Calculations with SevenNet at the SevenNet-0 level yielded the mean nearest-neighbour distance and surface energy reported below for 9 films with (110) faces.

| crystal | crystal structure | film | mean nearest-neighbour distance (Å) | surface energy (J/m²) |
|---|---|---|---|---|
| YIr(110) | CsCl type | 14.3 Å | 2.924 | 1.09 |
| MgNi2Sn(110) | Heusler | 10.8 Å | 2.585 | 0.83 |
| ScTaCo2(110) | P4/mmm | 6.5 Å | 2.559 | 1.40 |
| Al2NiRu(110) | P4/mmm | 10.5 Å | 2.486 | 1.72 |
| Ni3Pd(110) | Pmmm | 4.1 Å | 2.438 | 1.41 |
| NiPt3S4(110) | Pmmm | 9.0 Å | 2.236 | 0.45 |
| ZrHf2CN2(110) | I4mm | 9.1 Å | 2.217 | 1.27 |
| NbVC2(110) | P4/mmm | 6.5 Å | 2.103 | 1.48 |
| SnO2(110) | I-42d | 10.3 Å | 1.989 | 0.32 |

The surface energy does not follow the mean nearest-neighbour distance in any evident way across this set. Among the crystals in the table, Al2NiRu(110) has the highest surface energy (1.72 J/m²), whereas SnO2(110) has the lowest (0.32 J/m²). With mean nearest-neighbour distances of 2.585 Å and 2.559 Å, MgNi2Sn(110) and ScTaCo2(110) are nearly alike in this respect, whereas their surface energies, 0.83 J/m² and 1.40 J/m², are clearly not.